Computed ionisation energy and electron affinity for films that contain phosphorus

We calculated the ionisation energy and electron affinity of 13 films that contain phosphorus. The calculations used revTPSS and were run in VASP. Relaxation of the structures was done earlier, with PBEsol.

```
crystal          crystal structure    film  ionisation energy (eV)  electron affinity (eV)
Al2AsP(11-20)                  R3m  13.8 Å                   5.546                   4.650
Ga5As2P3(11-20)                R3m   7.8 Å                   5.186                   4.114
Al2InAs2P(100)               I-4m2   6.1 Å                   5.148                   5.010
AlBP2(11-20)                   R3m   8.8 Å                   5.115                   4.627
Ga5As4P(11-20)                 R3m   6.0 Å                   5.074                   4.890
GaIn2As2P(010)                  Cm   6.2 Å                   5.042                   4.641
AsP(11-20)                     R3m   5.4 Å                   4.983                   4.710
Cd2PI(11-20)                  P3m1  10.9 Å                   4.959                   3.779
GaIn4As4P(100)               I-4m2   8.4 Å                   4.941                   3.915
In3Sb2P(010)                  Imm2   6.7 Å                   4.793                   4.518
NbP(110)                    I4_1md   8.2 Å                   3.914                   3.881
Na4HgP2(11-20)                R-3m   7.5 Å                   3.473                   2.793
Na3AlP2(001)                  Ibam   4.5 Å                   2.813                   1.886
```

The ionisation energy and the electron affinity tend to rise together. A higher ionisation energy usually comes with a larger electron affinity. Compare Ga5As2P3(11-20) with AsP(11-20). The ionisation energy is 5.186 eV for Ga5As2P3(11-20) and 4.983 eV for AsP(11-20). The electron affinity is 4.114 eV for Ga5As2P3(11-20) and 4.710 eV for AsP(11-20), so it is smaller for the crystal with the higher ionisation energy. The electron affinity ranges from 1.886 eV for Na3AlP2(001) to 5.010 eV for Al2InAs2P(100). The mean electron affinity is 4.561 eV for the 7 crystals that contain arsenic, and 3.581 eV for the others.